# Calculated Debye temperature, maximum zone-centre phonon frequency without LO shift, elastic constant C33 and lattice parameter c of crystals of space group I-42d that contain sulfur

I used UPET with PET-OMAD-S to calculate the Debye temperature, maximum zone-centre phonon frequency without LO shift, elastic constant C33 and lattice parameter c of 16 crystals of space group I-42d that contain sulfur, and the table lists the results.

| crystal | elastic Debye temperature (K) | max. phonon at Γ, no LO shift (cm⁻¹) | C33 (GPa) | c (Å) |
|---|---|---|---|---|
| Y2CdS4 | 283.70 | 331 | 96.94 | 8.080 |
| CdBi2S4 | 204.46 | 299 | 64.38 | 8.084 |
| SiS2 | 298.40 | 538 | 46.04 | 8.621 |
| NaAlS2 | 303.16 | 444 | 28.48 | 8.982 |
| NaGaS2 | 259.24 | 366 | 29.71 | 8.989 |
| ZnBeS2 | 476.11 | 567 | 120.54 | 10.073 |
| NaInS2 | 173.84 | 327 | 23.86 | 10.125 |
| LiAlS2 | 396.54 | 430 | 64.24 | 10.202 |
| LiGaS2 | 332.32 | 384 | 64.41 | 10.278 |
| AlCuS2 | 387.43 | 431 | 114.92 | 10.442 |
| AlAgS2 | 264.15 | 432 | 84.57 | 10.459 |
| GaCuS2 | 349.15 | 351 | 109.30 | 10.464 |
| AgGaS2 | 250.88 | 349 | 80.45 | 10.476 |
| CuInS2 | 262.25 | 313 | 89.80 | 11.061 |
| LiInS2 | 251.02 | 376 | 55.45 | 11.144 |
| InAgS2 | 205.18 | 311 | 69.26 | 11.319 |

Crystals with a higher Debye temperature mostly have a higher maximum zone-centre phonon frequency without LO shift as well. Compared with AlAgS2, GaCuS2 has a higher Debye temperature, 349.15 K against 264.15 K. Its maximum zone-centre phonon frequency without LO shift, however, is lower: 351 cm⁻¹ for GaCuS2 and 432 cm⁻¹ for AlAgS2. The maximum zone-centre phonon frequency without LO shift ranges from 299 cm⁻¹ for CdBi2S4 to 567 cm⁻¹ for ZnBeS2. Taking the 4 crystals that contain indium as a group, I obtain a mean maximum zone-centre phonon frequency without LO shift of 332 cm⁻¹, against 410 cm⁻¹ for all other entries. AlAgS2 and CuInS2 are almost alike in Debye temperature, at 264.15 K and 262.25 K, while their maximum zone-centre phonon frequency without LO shift differs clearly, being 432 cm⁻¹ for AlAgS2 and 313 cm⁻¹ for CuInS2.